The table below collects the defect formation energy and maximum gap near the Fermi level of 18 point defects in crystals that contain platinum, all of which were calculated with r2SCAN in GPAW.

| crystal | crystal structure | defect | defect formation energy (eV) | max. gap near the Fermi level (eV) |
|---|---|---|---|---|
| Ti4PdPt3Ge4 | P-43m | Pt vacancy, cell of 23 atoms | 3.380 | 0.55 |
| Ti2Pt2SiGe | R3m | Si vacancy, cell of 23 atoms | 4.125 | 0.28 |
| PtO2 | Pnnm | H interstitial, cell of 25 atoms | -0.115 | 0.75 |
| PtSnSeS3 | Ima2 | Se-on-S antisite (next to 2 Pt and 1 Sn), cell of 24 atoms | 0.088 | 0.63 |
| YPtBi | half-Heusler | B interstitial, cell of 25 atoms | 3.914 | 0.21 |
| PdPt3S4 | Fmmm | Pd-on-Pt antisite (site 2 of 2), cell of 24 atoms | 0.183 | 0.32 |
| Cs2PtC2 | P-3m1 | Cs vacancy, cell of 29 atoms | 1.837 | 1.45 |
| KPt2Se3 | R-3m | K vacancy, cell of 23 atoms | 3.180 | 1.03 |
| KPt2S3 | R-3m | K vacancy, cell of 23 atoms | 3.298 | 1.37 |
| K2PtC2 | P-3m1 | Pt vacancy, cell of 29 atoms | 2.145 | 1.22 |
| Na2PtC2 | P-3m1 | Na vacancy, cell of 29 atoms | 2.322 | 0.54 |
| Cs2PtBr6 | Fm-3m | Br vacancy, cell of 35 atoms | 1.486 | 0.85 |
| Li2PtH4 | I4/mmm | Li vacancy, cell of 27 atoms | 4.012 | 2.22 |
| PtP2 | Pa-3 | Pt vacancy, cell of 23 atoms | 4.411 | 0.46 |
| Hf2NiPtGe2 | P-4m2 | Ni-on-Pt antisite, cell of 24 atoms | 0.828 | 0.37 |
| Pt2SnSe3S3 | – | Se vacancy (site 3 of 3), sheet, cell of 26 atoms | 2.053 | 0.44 |
| TiPtSn | half-Heusler | Sn vacancy, cell of 23 atoms | 4.370 | 0.34 |
| ZrTiPt2Sn2 | R3m | Pt-on-Ti antisite, cell of 24 atoms | 3.689 | 0.59 |

In this table, the defect formation energy and the maximum gap near the Fermi level do not appear to be related in any clear way. The defect energies are those of neutral defects, with atoms exchanged with the pure elements.